# Table of change in volume per atom and distance to the site's neighbours for point defects in crystals that contain silicon

For each of 11 point defects in crystals that contain silicon, the table gives the change in volume per atom and distance to the site's neighbours as calculated with CHGNet 0.3.0 in the chgnet package.

| crystal | crystal structure | defect | change in volume (%) | mean distance to neighbours (Å) |
|---|---|---|---|---|
| Si6Ge5C | Cm | 20% P | −2.80 | 2.300 |
| SiGe2Sn | P3m1 | 11.1% In | −0.08 | 2.679 |
| FeSi | P2_13 | 12.5% Co | 0.24 | 2.544 |
| Si | C2/m | 3.12% Ga | 0.57 | 2.480 |
| TiSi | Pnma | 25% Ta | 0.68 | 2.639 |
| Cu2SiS3 | Cmc2_1 | Zn-doped, cell of 36 atoms | 0.79 | 2.380 |
| HfTaPd2Si4 | Pm | 25% Pt, −1% biaxial strain in the (100) plane | 1.10 | 2.674 |
| Si7Ge | Cm | 7.14% Al | 1.83 | 2.476 |
| SiGeO4 | Cmmm | 12.5% Sb | 3.06 | 1.976 |
| SiGe2 | I-4m2 | 12.5% Sb | 4.02 | 2.618 |
| WSi2 | I4/mmm | 5.56% Bi | 4.41 | 2.762 |

Of the crystals listed, WSi2 with 5.56% Bi has the largest distance to the site's neighbours (2.762 Å) and SiGeO4 with 12.5% Sb the smallest (1.976 Å). The data show no systematic dependence of change in volume per atom on distance to the site's neighbours.